# The net spin moment per atom and formation energy of crystals that contain gadolinium

We calculate the net spin moment per atom and formation energy of 18 crystals that contain gadolinium with PBE+U in VASP 6.6.1, and the following table reports the results.

```
crystal      structure  net moment per atom (μB)  formation energy (eV/atom)
Rb3GdF6          Fm-3m                      0.70                       -3.51
NaGdSi2O6          P-1                      0.70                       -3.31
LaGdCr2O6       P4/mmm                      0.00                       -3.04
Sr2GdReO6        Fm-3m                      0.90                       -2.94
KGdMo2O8           P-1                      0.58                       -2.58
EuGdBr5           C2/c                      2.00                       -2.28
LaGd2Ni4P4        Immm                      1.29                       -1.11
Gd4Ir9Ge5         R-3m                      1.58                       -0.69
GdNi2Si3        I4/mmm                      1.20                       -0.67
Gd3Si3Ge2        P-62c                      0.00                       -0.63
Gd4Al16Ni3      P4/mmm                      0.00                       -0.46
GdGa8Cu2Rh2       Fmmm                      0.00                       -0.39
Gd2Al5Ga          Cmcm                      1.81                       -0.36
Gd6GaRu2          Immm                      4.89                       -0.30
GdZnCu4Au         Pnma                      0.00                       -0.28
Gd2AlCu9          Cmmm                      0.00                       -0.23
GdMg4Zn2Al6       Immm                      0.00                       -0.04
Gd3Y3Fe23          R3m                      0.95                       -0.03
```

The net spin moment per atom does not follow the formation energy in any evident way here. The mean net spin moment per atom is 2.23 μB among the 3 crystals that contain gallium and 0.66 μB among the others.